The table below lists the density of states near the Fermi level and distance to the site's neighbours of 8 point defects in crystals that contain selenium, all of which I calculated with GFN1-xTB in tblite 0.8.0.

| crystal | crystal structure | defect | DOS within 0.4 eV of the Fermi level (states/eV per atom) | mean distance to neighbours (Å) |
|---|---|---|---|---|
| NbSe2 | – | 7.14% P, sheet | 0.95 | 2.39 |
| NbWSeS3 | – | 25% Cl, sheet | 0.50 | 2.58 |
| NbSeS | – | 25% Ta, sheet | 0.92 | 2.52 |
| TaWMo2Se8 | Pmm2 | Sb-doped, cell of 24 atoms | 0.39 | 2.86 |
| PtSe2 | – | 8.33% Bi, sheet | 0.18 | 2.74 |
| NbMoSe4 | – | 16.7% Ga, sheet | 0.55 | 2.59 |
| PtSeS | – | 8.33% Bi, sheet | 0.18 | 2.68 |
| TiSe2 | – | 8.33% Hf, sheet | 0.95 | 2.61 |

I see a general tendency for the distance to the site's neighbours to be smaller in crystals whose density of states near the Fermi level is higher. The distance to the site's neighbours of TiSe2 with 8.33% Hf is larger than that of NbWSeS3 with 25% Cl (2.61 Å against 2.58 Å), even though TiSe2 with 8.33% Hf has the higher density of states near the Fermi level (0.95 states/eV per atom against 0.50 states/eV per atom). Of the crystals listed, Sb-doped TaWMo2Se8 has the largest distance to the site's neighbours, 2.86 Å, and NbSe2 with 7.14% P the smallest, 2.39 Å.